This page collects calculated values of volume per atom and c-axis Drude plasma energy for 9 crystals that contain copper. All calculations were carried out in the unnamed code with r2SCAN.

```json
[
  {"crystal": "InCu5 (P-62m)", "volume per atom (Å³)": 13.026, "c-axis Drude plasma energy (eV)": 8.9},
  {"crystal": "Al3Cu2Rh (P4/mmm)", "volume per atom (Å³)": 13.043, "c-axis Drude plasma energy (eV)": 5.7},
  {"crystal": "CuPd (R-3m)", "volume per atom (Å³)": 13.367, "c-axis Drude plasma energy (eV)": 6.1},
  {"crystal": "AlCuPd2 (I4/mmm)", "volume per atom (Å³)": 13.574, "c-axis Drude plasma energy (eV)": 8.9},
  {"crystal": "AlCuPt2 (I4/mmm)", "volume per atom (Å³)": 13.760, "c-axis Drude plasma energy (eV)": 8.5},
  {"crystal": "Ti3Cu2Mo (P-3m1)", "volume per atom (Å³)": 14.702, "c-axis Drude plasma energy (eV)": 3.8},
  {"crystal": "Al4CuMo (I4/mmm)", "volume per atom (Å³)": 17.501, "c-axis Drude plasma energy (eV)": 4.7},
  {"crystal": "Al4CuW (I4/mmm)", "volume per atom (Å³)": 17.597, "c-axis Drude plasma energy (eV)": 4.9},
  {"crystal": "TiAl4Cu (I4/mmm)", "volume per atom (Å³)": 18.471, "c-axis Drude plasma energy (eV)": 5.3}
]
```

With volumes per atom of 13.367 Å³ and 13.574 Å³, CuPd and AlCuPd2 are nearly alike in this respect, but their c-axis Drude plasma energies, 6.1 eV and 8.9 eV, are clearly apart. The volumes per atom and c-axis Drude plasma energies broadly run against each other: where the volume per atom is larger, the c-axis Drude plasma energy is mostly lower. A case that does not fit is the comparison of TiAl4Cu (volume per atom 18.471 Å³, c-axis Drude plasma energy 5.3 eV) with Ti3Cu2Mo (volume per atom 14.702 Å³, c-axis Drude plasma energy 3.8 eV), where the larger volume per atom is accompanied by a higher c-axis Drude plasma energy.